For 14 crystals of space group R-3, the mean nearest-neighbour distance, formation energy and Debye temperature were obtained from MACE-MPA-0 calculations carried out with MACE 0.3.16, and the results are collected in the following table. The mean atomic mass is not a result of the calculations but follows directly from the chemical formula.

```
crystal,mean atomic mass (u),mean nearest-neighbour distance (Å),formation energy (eV/atom),elastic Debye temperature (K)
AlGa8Ni6,62.46,2.44,-0.43,415
SnPbBi2O6,83.99,2.20,-1.43,249
Na2NbSbO6,35.66,2.08,-2.15,392
ScIn3O6,48.54,2.12,-2.19,459
Ca2LaIrO6,50.73,2.11,-2.44,386
Sr2LaRuO6,51.12,2.14,-2.52,340
Ba2LaRuO6,61.06,2.19,-2.52,287
Ca2LaRuO6,41.61,2.10,-2.52,438
AlInB2O6,25.94,1.52,-2.55,730
Hf2ZnHgO6,71.89,2.06,-2.56,410
NaNbO3,32.78,2.02,-2.59,414
MgZrO3,32.71,2.06,-3.21,566
ScAlO3,23.99,1.93,-3.37,763
La4Zr2SiO12,50.43,2.05,-3.44,457
```

As a rule, those crystals whose Debye temperature is higher have a mean atomic mass that is lower. Not every pair follows the trend. AlGa8Ni6, whose Debye temperature is higher than that of Na2NbSbO6 (415 K versus 392 K), has a mean atomic mass of 62.46 u, which is higher than the 35.66 u found for Na2NbSbO6. A steady decline in the Debye temperature is seen down the group in the series Ca2LaRuO6 438 K, Sr2LaRuO6 340 K, Ba2LaRuO6 287 K.